For 7 point defects in crystals that contain oxygen, the maximum gap near the Fermi level and maximum atomic spin moment were calculated with r2SCAN+rVV10 in the unnamed code. The results follow. Prior to the calculations, each structure was relaxed using HSE06.

| crystal | crystal structure | defect | max. gap near the Fermi level (eV) | max. spin moment of an atom (μB) |
|---|---|---|---|---|
| BaAl2O4 | P6_322 | 25% Pb | 2.3 | 0.215 |
| AuPO4 | C2/c | Sn-doped, cell of 36 atoms | 1.1 | 0.496 |
| LiLa2FeO6 | R-3 | 16.7% S | 0.6 | 2.577 |
| Nb2O5 | C2/c | Fe-doped, cell of 28 atoms | 1.4 | 1.972 |
| LiRuBi2O6 | P2_1/c | Sn-doped, cell of 40 atoms | 0.4 | 1.621 |
| TiO2 | I4_1/amd | P-doped, cell of 30 atoms | 1.1 | 0.445 |
| Sr2GeO4 | Ama2 | Y-doped, cell of 28 atoms | 2.3 | 0.186 |

No crystal in the table exceeds the maximum atomic spin moment of LiLa2FeO6 with 16.7% S, which is 2.577 μB. None falls below that of Y-doped Sr2GeO4, which is 0.186 μB. Where the maximum gap near the Fermi level is larger, the maximum atomic spin moment is mostly smaller. Fe-doped Nb2O5 and Sn-doped AuPO4 depart from this. Fe-doped Nb2O5 has the larger maximum gap near the Fermi level (1.4 eV against 1.1 eV), yet its maximum atomic spin moment is larger (1.972 μB against 0.496 μB).